**Computed effective electron mass and volume per atom for a set of crystals of space group P-3m1 that contain bromine**

This table reports calculated effective electron mass and volume per atom for 14 crystals of space group P-3m1 that contain bromine. All values come from PBE calculations performed in VASP 6.6.1.

| crystal | electron mass (mₑ) | volume per atom (Å³) |
|---|---|---|
| Rb3I2Br | 0.362 | 49.26 |
| CsTlBr2 | 0.418 | 44.30 |
| K3I2Br | 0.363 | 43.38 |
| Cs2RbSn3Br9 | 0.132 | 40.73 |
| CsRb2Sn3Br9 | 0.133 | 40.63 |
| KTlBr2 | 0.408 | 38.44 |
| Cs2Ca2Br3Cl3 | 0.518 | 37.65 |
| Ba2MgBr6 | 0.429 | 35.26 |
| Rb3BrCl2 | 0.363 | 33.76 |
| MgZn2Br6 | 0.342 | 32.48 |
| RbAgBr2 | 0.305 | 32.45 |
| MgPb2Br6 | 0.550 | 31.92 |
| Ag3I2Br | 0.165 | 27.74 |
| Ag3IBr2 | 0.178 | 26.31 |

Rb3I2Br shows the largest volume per atom in the set, 49.26 Å³, while the smallest volume per atom, 26.31 Å³, is found for Ag3IBr2. For the crystals listed, effective electron mass and volume per atom appear to be unrelated, at least in any clear way. Taking separately the 3 crystals that contain silver, one finds a mean volume per atom of 28.83 Å³ for them and of 38.89 Å³ for the rest.

PBE usually gives volumes slightly larger than measured, and therefore densities that are slightly too low.